### Films with (101) faces: ionisation energy, mean nearest-neighbour distance and surface energy

Listed are 10 films with (101) faces together with their ionisation energy, mean nearest-neighbour distance and surface energy. The numbers come from calculations with PBEsol, run in VASP.

\begin{tabular}{lrrrrr}
\hline
crystal & crystal structure & film & ionisation energy (eV) & mean nearest-neighbour distance (Å) & surface energy (J/m²) \\
\hline
NiS(101) & P4\_2/mmc & 8.5 Å & 5.3 & 2.12 & 0.737 \\
NaInTe2(101) & I4/mcm & 8.1 Å & 5.0 & 2.87 & 0.421 \\
TlS(101) & I4/mcm & 10.2 Å & 4.8 & 2.60 & 0.322 \\
GaTlTe2(101) & I4/mcm & 10.5 Å & 4.7 & 2.76 & 0.371 \\
InTe(101) & I4/mcm & 5.4 Å & 4.7 & 2.88 & 0.216 \\
Ba3In2O6(101) & I4/mmm & 8.2 Å & 4.6 & 2.23 & 0.691 \\
Bi2SeO2(101) & I4/mmm & 11.1 Å & 4.6 & 2.35 & 0.509 \\
BaZn2As2(101) & I4/mmm & 11.7 Å & 4.5 & 2.66 & 0.643 \\
Na4SeS(101) & P4/mmm & 3.8 Å & 4.0 & 2.81 & 0.264 \\
Li4WO4(101) & I4/m & 8.7 Å & 2.2 & 1.88 & 0.422 \\
\hline
\end{tabular}

Crystals with a larger mean nearest-neighbour distance tend to have a lower surface energy, though the trend has exceptions. Compare NaInTe2(101) with TlS(101). The mean nearest-neighbour distance is 2.87 Å for NaInTe2(101) and 2.60 Å for TlS(101), so NaInTe2(101) has the larger mean nearest-neighbour distance. Even so, its surface energy is higher: 0.421 J/m² against 0.322 J/m². At 0.737 J/m², NiS(101) tops the table in surface energy, while InTe(101) sits at the bottom with 0.216 J/m². If you separate out the 3 crystals that contain tellurium, their mean surface energy comes to 0.336 J/m². The remaining crystals have a mean of 0.513 J/m².